**Elastic constant C44, effective hole mass, Grüneisen parameter and Young's modulus for crystals of space group P-43m that contain tellurium**

This section collects elastic constant C44, effective hole mass, Grüneisen parameter and Young's modulus for 9 crystals of space group P-43m that contain tellurium. All values are my own PBEsol results from VASP.

| crystal | C44 (GPa) | hole mass (mₑ) | Grüneisen parameter at 300 K | Young's modulus (GPa) |
|---|---|---|---|---|
| Mg4TeSe3 | 20.61 | 0.5 | 0.459 | 38.31 |
| Mg3CdTe4 | 16.90 | 0.3 | 0.381 | 32.65 |
| MgZn3Te4 | 25.72 | 0.2 | 0.710 | 50.62 |
| MgCd3Te4 | 18.51 | 0.2 | 0.478 | 35.60 |
| Zn4TeSe3 | 37.28 | 0.2 | 0.838 | 71.71 |
| Zn4Te3Se | 33.27 | 0.2 | 0.874 | 64.00 |
| Zn3CdTe4 | 27.60 | 0.2 | 0.789 | 54.10 |
| ZnCd3Te4 | 22.47 | 0.2 | 0.631 | 43.23 |
| Cd4TeSe3 | 21.01 | 0.1 | 0.487 | 40.06 |

I find the largest value of Young's modulus for Zn4TeSe3, 71.71 GPa, and the smallest for Mg3CdTe4, 32.65 GPa. Sorted by Young's modulus, the crystals stand in exactly the same order as sorted by elastic constant C44. I find a mean Young's modulus of 56.73 GPa for the 5 crystals that contain zinc and of 36.66 GPa for the remainder.